The table below lists the net spin moment per atom outside the frozen 4f shells and formation energy of 9 crystals of four elements, all calculated with PBE+U in VASP.

\begin{tabular}{lrrr}
\hline
crystal & structure & net moment per atom, without frozen 4f (μB) & formation energy (eV/atom) \\
\hline
Nd3Fe5GeO14 & P3 & 0.217 & -2.458 \\
Nd3GdFe3Si8 & Pmm2 & 0.457 & -0.574 \\
LaPrCr2O6 & Pmc2\_1 & 0.000 & -3.164 \\
DyYMn2O6 & P3 & 0.800 & -3.067 \\
LiTm4MnO8 & Cmmm & 0.000 & -3.308 \\
EuTmCuS3 & Cmcm & 1.167 & -1.933 \\
Gd2Tm3Pd2Rh4 & Pbam & 1.294 & -0.785 \\
SrPr2Ni2O7 & Cmcm & 0.167 & -2.541 \\
BaPr2MnO5 & P4/mbm & 0.333 & -3.090 \\
\hline
\end{tabular}

In this set, the formation energy was highest for Nd3GdFe3Si8, with -0.574 eV/atom, and lowest for LiTm4MnO8, with -3.308 eV/atom. Crystals with a higher formation energy mostly had a larger net spin moment per atom outside the frozen 4f shells as well. Against this tendency, Nd3Fe5GeO14 had a higher formation energy than DyYMn2O6 (-2.458 eV/atom against -3.067 eV/atom) but a net spin moment per atom outside the frozen 4f shells that was smaller (0.217 μB against 0.800 μB). A further deviation appeared when Nd3GdFe3Si8 was compared with EuTmCuS3. The net spin moment per atom outside the frozen 4f shells of Nd3GdFe3Si8 came out smaller (0.457 μB against 1.167 μB), although Nd3GdFe3Si8 had the higher formation energy (-0.574 eV/atom against -1.933 eV/atom). Among the crystals in the table, 6 contain oxygen. Their mean formation energy came to -2.938 eV/atom, while the remaining crystals averaged -1.097 eV/atom.